Work function, net spin moment per atom and surface energy of films with (110) faces

We calculated the work function, net spin moment per atom and surface energy of 12 films with (110) faces with PBE, running the calculations in SIESTA. The table gathers the results.

\begin{tabular}{lrrrrr}
\hline
crystal & crystal structure & film & work function (eV) & net moment per atom (μB) & surface energy (J/m²) \\
\hline
Fe2Ni(110) & I4/mmm & 5.3 Å & 4.17 & 2.14 & 2.620 \\
NbMnN(110) & I4\_1md & 4.5 Å & 3.12 & 0.62 & 2.066 \\
MnCo2Ni(110) & Pmm2 & 4.1 Å & 4.42 & 1.97 & 2.318 \\
Fe(110) & bcc & 16.0 Å & 4.54 & 2.38 & 2.663 \\
FeCu3(110) & P4/mmm & 7.2 Å & 4.25 & 0.71 & 1.938 \\
NiPt(110) & P4/mmm & 5.8 Å & 4.96 & 0.63 & 2.333 \\
FeNi(110) & P4/mmm & 3.6 Å & 4.21 & 1.85 & 2.699 \\
Ni2PdPt(110) & Pmmm & 8.7 Å & 4.99 & 0.57 & 1.831 \\
NiAu(110) & P4/mmm & 8.3 Å & 4.81 & 0.23 & 1.602 \\
FeCo(110) & CsCl type & 8.0 Å & 4.59 & 2.28 & 2.561 \\
FePd3(110) & Pmmm & 8.9 Å & 4.80 & 1.03 & 1.519 \\
NiPdPt2(110) & Pmmm & 4.5 Å & 5.37 & 0.47 & 1.708 \\
\hline
\end{tabular}

For surface energy, the table runs from 1.519 J/m² for FePd3(110) up to 2.699 J/m² for FeNi(110). There is a tendency here, though not a strict law. A higher surface energy generally goes with a larger net spin moment per atom. NbMnN(110) and FePd3(110) run against this tendency. NbMnN(110) has the higher surface energy of the two (2.066 J/m² and 1.519 J/m²), while its net spin moment per atom is smaller (0.62 μB and 1.03 μB). A second case worth looking at involves FeNi(110) and FeCo(110). Here FeNi(110) has the higher surface energy, with 2.699 J/m² against 2.561 J/m² for FeCo(110). Its net spin moment per atom, however, is smaller, at 1.85 μB compared with 2.28 μB for FeCo(110).